# Table: Young's modulus and band gap of crystals that contain selenium

Here you find 8 crystals that contain selenium, each with its Young's modulus and band gap. These numbers come from r2SCAN calculations run in VASP 6.6.1.

```json
[
  {"crystal": "BeSe (wurtzite)", "Young's modulus (GPa)": 135.26, "band gap (eV)": 3.72},
  {"crystal": "Mg2SeS (P-4m2)", "Young's modulus (GPa)": 52.50, "band gap (eV)": 3.48},
  {"crystal": "Ca4SeS3 (Pm-3m)", "Young's modulus (GPa)": 100.00, "band gap (eV)": 2.74},
  {"crystal": "LuTlSe2 (R-3m)", "Young's modulus (GPa)": 66.29, "band gap (eV)": 1.31},
  {"crystal": "Pb2SeS (C2/m)", "Young's modulus (GPa)": 76.97, "band gap (eV)": 0.69},
  {"crystal": "MgCdHgSe3 (P3m1)", "Young's modulus (GPa)": 42.01, "band gap (eV)": 0.65},
  {"crystal": "Ag6AsPSe8 (Pm)", "Young's modulus (GPa)": 32.25, "band gap (eV)": 0.49},
  {"crystal": "Ag3AsSe4 (Pmn2_1)", "Young's modulus (GPa)": 30.25, "band gap (eV)": 0.32}
]
```

- The Young's modulus is highest for BeSe (135.26 GPa) and lowest for Ag3AsSe4 (30.25 GPa).
- Crystals with a larger band gap mostly have a higher Young's modulus as well.
- This does not hold for Mg2SeS and Pb2SeS. The band gap of Mg2SeS is larger (3.48 eV against 0.69 eV), but its Young's modulus of 52.50 GPa is lower than the 76.97 GPa of Pb2SeS.